Here the defect formation energy and density of states near the Fermi level of 19 point defects in crystals that contain carbon are shown. Each value was calculated in VASP 6.6.1, with PBEsol as the method.

\begin{tabular}{lrrrr}
\hline
crystal & crystal structure & defect & defect formation energy (eV) & DOS within 0.4 eV of the Fermi level (states/eV per atom) \\
\hline
Hf3Al4C6 & R-3m & Hf vacancy (site 1 of 2), cell of 51 atoms & 9.086 & 0.242 \\
ZrTa4C5 & I4/m & Ta vacancy, cell of 29 atoms & 5.000 & 0.255 \\
TaSiC2 & P6\_3mc & Si-on-C antisite (next to 3 Si and 1 Ta), cell of 32 atoms & 1.791 & 0.323 \\
Hf2TaC3 & P-3m1 & C vacancy (next to 3 Hf and 3 Ta), cell of 23 atoms & 1.313 & 0.244 \\
Zr3HfCN3 & Amm2 & N interstitial, cell of 33 atoms & 2.490 & 0.258 \\
SiC & Imm2 & Si-on-C antisite (site 3 of 3), cell of 30 atoms & -1.397 & 0.164 \\
Si4Ge4SnC & Cm & Si vacancy (site 4 of 4), cell of 29 atoms & 1.552 & 0.251 \\
Ge5C & I-4m2 & H interstitial, cell of 31 atoms & -0.561 & 0.176 \\
Si2GeC & Cm & Si vacancy (site 6 of 6), cell of 23 atoms & 1.655 & 0.233 \\
Ti2C & Fd-3m & C interstitial, cell of 25 atoms & -1.940 & 0.515 \\
Ta2C & CdI2 type & C interstitial, −1.5\% biaxial strain in the (0001) plane, cell of 28 atoms & -0.543 & 0.272 \\
Hf2CrCN2 & P3m1 & C-on-N antisite (next to 6 Hf), cell of 24 atoms & 1.988 & 0.258 \\
HfTi2CN2 & P-3m1 & Ti vacancy, cell of 23 atoms & 5.357 & 0.185 \\
Si3Ge2Sn2C3 & P3m1 & Si-on-Ge antisite (3-fold site), cell of 30 atoms & -0.134 & 0.092 \\
ZnSnTeC & R3m & Sn-on-Zn antisite, cell of 28 atoms & 1.958 & 0.234 \\
Zr4Al2CO & P-3m1 & O vacancy, cell of 31 atoms & 5.287 & 0.530 \\
TiTa3C4 & P4/mmm & Ta vacancy (site 2 of 2), cell of 31 atoms & 4.976 & 0.283 \\
Hf4CN3 & Cmmm & Hf vacancy (next to 1 C and 5 N), cell of 31 atoms & 3.495 & 0.211 \\
ZnAl3C3 & R3m & Zn vacancy, cell of 27 atoms & 3.023 & 0.472 \\
\hline
\end{tabular}

The highest defect formation energy in the table is found for the Hf vacancy in Hf3Al4C6 (9.086 eV), and the lowest defect formation energy for the C interstitial in Ti2C (−1.940 eV). A clear link between density of states near the Fermi level and defect formation energy is not apparent in this set of crystals.

If only the 3 crystals that contain aluminium are considered, a mean defect formation energy of 5.799 eV is obtained, compared with 1.688 eV for the remaining crystals. If the Hf vacancy in Hf3Al4C6 is compared with the C vacancy in Hf2TaC3, almost equal values of density of states near the Fermi level are found, 0.242 states/eV per atom and 0.244 states/eV per atom. The defect formation energy is clearly different, though: 9.086 eV and 1.313 eV.